Maximum atomic spin moment and formation energy across crystals that contain oxygen

Maximum atomic spin moment and formation energy, calculated with PBE+U in VASP, for 10 crystals that contain oxygen. Values are below.

| crystal | max. spin moment of an atom (μB) | formation energy (eV/atom) |
|---|---|---|
| V2Mn9FeO16 (C2/m) | 4.59 | -2.12 |
| Mn2BiSb2O7 (Cmc2_1) | 4.41 | -1.70 |
| Mn3CuP4O16 (Pm) | 3.91 | -2.30 |
| LiCrGe2O6 (C2/c) | 2.92 | -2.23 |
| VTlMo2O8 (P-3m1) | 1.83 | -2.10 |
| Li3V2TlO6 (Pc) | 1.05 | -2.20 |
| NbNiO2F2 (C2/c) | 1.01 | -2.45 |
| Sr3VSn2O9 (C2/c) | 1.00 | -2.71 |
| YVAgO4 (P4/nmm) | 0.33 | -2.52 |
| CsVW2O9 (Cccm) | 0.00 | -2.27 |

Crystals with a higher formation energy mostly have a larger maximum atomic spin moment too. Not without exceptions. Li3V2TlO6 is an exception with respect to Mn3CuP4O16. Its formation energy is higher (-2.20 eV/atom against -2.30 eV/atom), but its maximum atomic spin moment is smaller (1.05 μB against 3.91 μB). Mn2BiSb2O7 has the highest formation energy in the table, -1.70 eV/atom. Sr3VSn2O9 has the lowest, -2.71 eV/atom.